This table records the substitution energy and maximum atomic spin moment calculated for 7 point defects in crystals that contain barium. Quantum ESPRESSO 7.5 was used with PBEsol throughout.

```
crystal     crystal structure                                                              defect  substitution energy (eV)  max. spin moment of an atom (μB)
BaSrTi2O6                Amm2                                           N-doped, cell of 30 atoms                     5.104                               0.5
Ba2CoWO6                Fm-3m                                          Mg-doped, cell of 40 atoms                    −4.464                               2.6
Ba3ZrTi2O9               Cmm2                                           N-doped, cell of 30 atoms                     5.080                               0.6
BaTiO3                   Pmm2  N-doped, +0.8% biaxial strain in the (100) plane, cell of 40 atoms                     5.105                               0.5
BaMn2Sb2               I4/mmm                                          Sr-doped, cell of 25 atoms                     0.318                               3.5
BaSrCr2O6               Fm-3m                                           V-doped, cell of 40 atoms                    −2.296                               1.5
BaInBO3F2               P-62c                                          Zn-doped, cell of 48 atoms                     6.472                               0.1
```

The largest maximum atomic spin moment in the table, 3.5 μB, was found for Sr-doped BaMn2Sb2. The smallest, 0.1 μB, was found for Zn-doped BaInBO3F2. In most cases, a larger maximum atomic spin moment went with a lower substitution energy. Sr-doped BaMn2Sb2 and Mg-doped Ba2CoWO6 went against this. With a maximum atomic spin moment of 3.5 μB, Sr-doped BaMn2Sb2 exceeded Mg-doped Ba2CoWO6, at 2.6 μB, yet the substitution energy of Sr-doped BaMn2Sb2 was 0.318 eV and thus higher than the −4.464 eV of Mg-doped Ba2CoWO6. Of the crystals in the table, 3 contain titanium. Their maximum atomic spin moment averaged 0.5 μB, whereas the others averaged 1.9 μB.